We calculated the formation energy, density and volume per atom of 10 crystals that contain copper with SCAN, using VASP 6.6.1, and list them in the following table. Unlike the calculated columns, the mean atomic mass comes from the formula.

```
crystal         structure  mean atomic mass (u)  formation energy (eV/atom)  density (g/cm³)  volume per atom (Å³)
CuSn            NiAs type                  91.1                     −0.0188            8.271                18.297
TaCo2Cu            P4/mmm                  90.6                     −0.0574           12.688                11.856
Al2Cu3Ag             P3m1                  58.7                     −0.0665            7.196                13.556
AlCu3          Cu3Au type                  54.4                     −0.2521            7.625                11.847
Li2CuSb           Heusler                  49.8                     −0.2897            5.384                15.357
Al3NiCuRu            P3m1                  50.7                     −0.6683            6.764                12.449
Ti2Al2NiCu2Pt       P-4m2                  66.3                     −0.7567            8.265                13.324
Ti2Al2Cu2PtRh       P-4m2                  71.8                     −0.8644            8.670                13.761
Ti2Al2Cu2PtIr       P-4m2                  83.0                     −0.9039           10.008                13.774
VCuO3                 R-3                  32.5                     −1.9562            5.487                 9.834
```

Crystals with a higher density tend to have a higher mean atomic mass as well. The trend does not hold for Ti2Al2Cu2PtIr and CuSn, among others: Ti2Al2Cu2PtIr has the higher density of the two (10.008 g/cm³ against 8.271 g/cm³) but a lower mean atomic mass (83.0 u against 91.1 u). CuSn is less dense than Ti2Al2Cu2PtIr even though its atoms are heavier. The reason is that they take up more room, with a volume per atom of 18.297 Å³ against 13.774 Å³. The highest density in the table belongs to TaCo2Cu (12.688 g/cm³), the lowest density to Li2CuSb (5.384 g/cm³).